Using PET-OMAD-S in UPET 0.3.1, I worked out the elastic constant C44 and Poisson's ratio for 11 crystals that contain yttrium, and these calculated values make up the table below. The column for mean atomic mass follows from the formula alone and did not need any calculation.

| crystal | C44 (GPa) | Poisson's ratio | mean atomic mass (u) |
|---|---|---|---|
| YGa2 (P6/mmm) | 52.5 | 0.203 | 76.12 |
| YHfN2 (R-3m) | 171.0 | 0.202 | 73.85 |
| YAsO4 (I4_1/a) | 57.6 | 0.315 | 37.97 |
| Y5AuTe4 (I4/m) | 13.9 | 0.301 | 115.19 |
| YCu2Sn (Heusler) | 40.5 | 0.339 | 83.68 |
| YB2C2 (P4/mbm) | 91.8 | 0.210 | 26.91 |
| YSc2GaN4 (R3m) | 79.9 | 0.295 | 38.07 |
| YAl2Si2 (P-3m1) | 53.2 | 0.298 | 39.81 |
| YMg2AsC (P4mm) | 58.1 | 0.217 | 44.89 |
| YSi2 (P6/mmm) | 46.7 | 0.392 | 48.36 |
| YNi2Si2 (I4/mmm) | 83.8 | 0.288 | 52.49 |

The Poisson's ratio is highest for YSi2, at 0.392, and lowest for YHfN2, at 0.202. Broadly speaking, the Poisson's ratio falls as the elastic constant C44 rises, though there are some exceptions. YSc2GaN4 and YGa2 are a case where the tendency fails, since YSc2GaN4 has the higher elastic constant C44 (79.9 GPa compared with 52.5 GPa) but a Poisson's ratio that is higher (0.295 compared with 0.203). YGa2 and YAl2Si2 have almost the same elastic constant C44 (52.5 GPa and 53.2 GPa), but their Poisson's ratio differs clearly, at 0.203 and 0.298. If the table is split into the 3 crystals that contain silicon and the remainder, the mean Poisson's ratio is 0.326 for the first group and 0.260 for the second.